**Computed minimum direct gaps of crystals that contain oxygen**

The table lists the minimum direct gaps of 15 crystals that contain oxygen, calculated with WC in GPAW. A prior PBEsol relaxation fixes the structures used here. The mean atomic mass column reflects the formula of each crystal, not a computed value.

```
crystal	mean atomic mass (u)	minimum direct gap (eV)
Lu2AlGaO6 (Cm)	54.3	3.171
HfO2 (I4_1/amd)	70.2	4.470
W3MoO12 (P4)	52.5	0.691
HfWO5 (Pmc2_1)	63.2	0.738
ScNO4 (I4_1/amd)	20.5	3.396
NaLaZr2O6 (Fm-3m)	44.0	2.696
Cu3AgO2 (Cmce)	55.1	0.469
TaAlO4 (Pbcn)	45.3	3.360
CuAgO (Cmme)	62.5	0.305
NaV4SbO12 (P-1)	30.0	1.501
YNbO4 (P2/c)	41.0	3.710
NbSbO4 (P2_1/c)	46.4	2.027
LuTaO4 (P-4m2)	70.0	2.661
HfTiGe2O8 (C2/m)	41.6	1.436
TiWO5 (Pmc2_1)	44.5	0.895
```

We see no clear trend linking the mean atomic mass to the minimum direct gap in these data. For the 3 crystals that contain tungsten, the minimum direct gap averages 0.775 eV. The rest average 2.433 eV. HfO2 has the largest minimum direct gap in the table, at 4.470 eV, and CuAgO the smallest, at 0.305 eV. With a mean atomic mass of 70.2 u for HfO2 and 70.0 u for LuTaO4, the two match closely, yet their minimum direct gaps differ clearly: 4.470 eV against 2.661 eV.